The table below gives the lattice parameters b of 14 crystals of space group Pm that contain nitrogen, calculated with MACE-MPA-0 in MACE. Unlike the other columns, the mean atomic mass needs no calculation, since the formula alone fixes it.

| crystal | mean atomic mass (u) | b (Å) |
|---|---|---|
| YScAlN3 | 33.81 | 3.18 |
| YAlGa2N4 | 38.92 | 3.33 |
| YScGaN3 | 40.93 | 3.20 |
| Al2GaInP2N2 | 41.06 | 3.47 |
| Si2Ge3PbN8 | 42.38 | 3.11 |
| Y2GaAsN4 | 47.31 | 3.58 |
| MgGaInSnN4 | 47.95 | 3.40 |
| YScInN3 | 48.45 | 3.36 |
| Ti2Mo2CN | 52.28 | 2.98 |
| HfGe2N4 | 54.25 | 3.25 |
| Sn3P2N2 | 63.73 | 3.63 |
| GaInAsN | 68.37 | 3.72 |
| ZrTa2CN2 | 82.19 | 3.02 |
| NbW2CN2 | 83.44 | 2.91 |

The lattice parameter b runs from 2.91 Å for NbW2CN2 up to 3.72 Å for GaInAsN. For this set of crystals, mean atomic mass and lattice parameter b appear to be unrelated. Consider YScAlN3 3.18 Å, YScGaN3 3.20 Å, YScInN3 3.36 Å. One element is replaced by the next one down its group each time, and each time the lattice parameter b goes up. These results do not tell us whether each crystal can be made. Some of them exist only as calculations.